**Computed density and mean nearest-neighbour distance for crystals of space group Pmm2 that contain tin**

I calculated the density and mean nearest-neighbour distance of 7 crystals of space group Pmm2 that contain tin with PBEsol in GPAW 26.7.0, and the table below lists the results. Unlike the other columns, the mean atomic mass is not computed but read off the formula.

\begin{tabular}{lrrr}
\hline
crystal & density (g/cm³) & mean nearest-neighbour distance (Å) & mean atomic mass (u) \\
\hline
AlCu6Sn & 8.421 & 2.566 & 65.9 \\
Si2Ge3Sn3 & 4.972 & 2.539 & 78.8 \\
ZnIn2SnP4 & 4.686 & 2.446 & 67.2 \\
Ag3Au3Sn2 & 12.663 & 2.883 & 144.0 \\
GaGe2Sn & 6.793 & 2.757 & 83.4 \\
GeSn6C5 & 6.676 & 2.219 & 70.4 \\
NiCu4PdSn2 & 9.793 & 2.611 & 82.1 \\
\hline
\end{tabular}

As a rough rule, a larger mean nearest-neighbour distance comes with a higher density in these crystals. One exception is Si2Ge3Sn3: its mean nearest-neighbour distance is larger than that of GeSn6C5 (2.539 Å against 2.219 Å), yet its density is lower (4.972 g/cm³ against 6.676 g/cm³). Of all rows, Ag3Au3Sn2 shows the largest mean nearest-neighbour distance, at 2.883 Å. The smallest mean nearest-neighbour distance belongs to GeSn6C5, at 2.219 Å.